## Debye temperature, minimum direct gap, Poisson's ratio and longitudinal speed of sound for crystals that contain zirconium

Here we look at 7 crystals that contain zirconium. Their Debye temperature, minimum direct gap, Poisson's ratio and longitudinal speed of sound were calculated with PBE, using VASP, and are collected in the table.

| crystal | elastic Debye temperature (K) | minimum direct gap (eV) | Poisson's ratio | longitudinal speed of sound (km/s) |
|---|---|---|---|---|
| ZrTiPd2Sn2 (P-4m2) | 310 | 0.47 | 0.310 | 4.889 |
| Zr4Co4BiSb3 (P-43m) | 366 | 1.17 | 0.263 | 5.212 |
| Zr4Co4Sb3P (P-43m) | 402 | 1.26 | 0.267 | 5.651 |
| ZrPtGe (half-Heusler) | 301 | 1.74 | 0.318 | 4.741 |
| BaSrZrTiO6 (Pmmm) | 566 | 2.35 | 0.253 | 7.119 |
| Zr3HfO8 (P2) | 472 | 4.29 | 0.317 | 6.377 |
| Mg2ZrO4 (spinel) | 570 | 4.73 | 0.309 | 7.406 |

On the whole, a higher Debye temperature goes with a larger minimum direct gap in this table. A case that runs against it is Zr4Co4BiSb3, whose Debye temperature of 366 K exceeds the 301 K of ZrPtGe, while its minimum direct gap of 1.17 eV is smaller than the value for ZrPtGe, 1.74 eV. Compare BaSrZrTiO6 with Mg2ZrO4. Their Debye temperatures are almost equal, 566 K and 570 K, while their minimum direct gaps differ clearly: 2.35 eV against 4.73 eV. The largest minimum direct gap in the table is that of Mg2ZrO4, at 4.73 eV. At the other end stands ZrTiPd2Sn2, with 0.47 eV.